Listed are 9 crystals of space group C222 that contain phosphorus with their formation energy and lattice parameter c, as calculated with PET-OMat-S in UPET.

\begin{tabular}{lrr}
\hline
crystal & formation energy (eV/atom) & c (Å) \\
\hline
AlGa5P6 & -0.46 & 5.5041 \\
In2SbP & 0.10 & 7.9727 \\
Al6AsP5 & -0.60 & 5.5473 \\
In3AsP2 & -0.23 & 6.0407 \\
AlGaIn4As2P4 & -0.30 & 5.8664 \\
In6AsP5 & -0.23 & 5.9993 \\
Ga6AsP5 & -0.40 & 5.5489 \\
Al3As2P & -0.53 & 5.6601 \\
Al4Cu2AsPSe4 & -0.59 & 5.6005 \\
\hline
\end{tabular}

Crystals with a higher formation energy generally have a larger lattice parameter c. AlGa5P6 departs from this: its formation energy is higher than that of Al4Cu2AsPSe4 (-0.46 eV/atom against -0.59 eV/atom), yet its lattice parameter c is smaller (5.5041 Å against 5.6005 Å).